### Band gaps of crystals of space group P3m1

The following table summarizes the band gaps of 13 crystals of space group P3m1, as calculated with VASP at the rSCAN level. The crystal structures had been relaxed beforehand with PBE. Unlike the other columns, the mean atomic mass is determined by the composition alone and was not calculated.

| crystal | band gap (eV) | mean atomic mass (u) |
|---|---|---|
| Ga4Sb3As | 0.000 | 89.9 |
| Mg2Zn3CdO6 | 1.721 | 37.8 |
| Al3GaIn2N6 | 1.159 | 38.7 |
| Al4Sb3As | 0.564 | 68.5 |
| TiMoN2 | 0.000 | 43.0 |
| GeSn2Te2Se | 0.487 | 107.4 |
| TaSi2Ge2C | 0.000 | 65.7 |
| MgZnO2 | 2.038 | 30.4 |
| Ge3C | 0.000 | 57.5 |
| In4Sb3As | 0.000 | 112.4 |
| Ti2Mo2CN3 | 0.000 | 42.7 |
| MgZn2O3 | 1.608 | 33.8 |
| Si5Ge | 0.539 | 35.5 |

The 3 crystals that contain magnesium have a mean band gap of 1.789 eV, compared with 0.275 eV for the others. A larger band gap is generally accompanied by a lower mean atomic mass, although the trend is not strict. Contrary to this tendency, Al4Sb3As has a larger band gap than Ti2Mo2CN3 (0.564 eV against 0.000 eV), while its mean atomic mass is higher (68.5 u against 42.7 u).